# Computed distance to the site's neighbours, gap between filled and empty levels and change in volume per atom for nickel-doped crystals that contain oxygen

Here you'll find 9 nickel-doped crystals that contain oxygen. For each, the distance to the site's neighbours, gap between filled and empty levels and change in volume per atom were calculated with PBEsol in VASP.

| crystal | crystal structure | defect | mean distance to neighbours (Å) | gap between filled and empty levels (eV) | change in volume (%) |
|---|---|---|---|---|---|
| BiFeO3 | R3c | Ni-doped, cell of 30 atoms | 2.021 | 0.000 | -1.52 |
| SrTiO3 | cubic perovskite | Ni-doped, cell of 40 atoms | 1.896 | 0.197 | -1.54 |
| ZnCoO3 | R-3 | Ni-doped, cell of 40 atoms | 1.933 | 0.000 | -1.31 |
| InCuO2 | R-3m | Ni-doped, cell of 28 atoms | 1.802 | 0.000 | 0.02 |
| Ba2SrTi3O9 | P4mm | Ni-doped, cell of 30 atoms | 1.924 | 0.020 | -2.36 |
| Ba2ZrHfO6 | P4/mmm | Ni-doped, cell of 40 atoms | 1.967 | 0.397 | -2.86 |
| LiHf2BiO6 | R3 | Ni-doped, cell of 40 atoms | 2.288 | 0.000 | -0.20 |
| Ba2ZrTiO6 | Fm-3m | Ni-doped, cell of 40 atoms | 1.943 | 0.358 | -1.33 |
| BaSnO3 | cubic perovskite | Ni-doped, cell of 35 atoms | 1.959 | 0.654 | -2.58 |

- Compare Ni-doped ZnCoO3 and Ni-doped Ba2ZrTiO6: almost the same change in volume per atom, at -1.31 % and -1.33 %, but a gap between filled and empty levels of 0.000 eV against 0.358 eV.
- In most cases, the crystals with a larger change in volume per atom show a smaller gap between filled and empty levels.
- Not every pair fits. The change in volume per atom of Ni-doped Ba2ZrTiO6 is larger than that of Ni-doped Ba2SrTi3O9 (-1.33 % against -2.36 %), and still the gap between filled and empty levels of Ni-doped Ba2ZrTiO6 is larger (0.358 eV against 0.020 eV).